Here we have 10 crystals of space group P-43m, and the table gives their density, band gap and volume per atom as we calculate them with r2SCAN+rVV10 in the unnamed code.

```
crystal     density (g/cm³)  band gap (eV)  volume per atom (Å³)
Si4Ge3C                3.97           0.00                17.896
B4AsN3                 4.32           1.00                 7.698
B4As3N                 5.11           0.29                11.448
TaCu3S4                5.14           2.06                20.202
Cu4SeO                 5.67           1.39                17.038
Sn7C                   5.97           0.00                29.309
TaCu3Se4               6.46           1.74                22.106
TaCu3Te4               7.13           1.25                25.682
Y4Ni3PtSb4             7.77           0.15                21.613
Y4NiPt3Sb4             8.98           0.36                22.911
```

In the series TaCu3S4 2.06 eV, TaCu3Se4 1.74 eV, TaCu3Te4 1.25 eV, one element moves down its group, and the band gap drops at every step. Knowing the band gap of a crystal here tells us little about its volume per atom. The 4 crystals that contain copper have a mean band gap of 1.61 eV, and the others have one of 0.30 eV.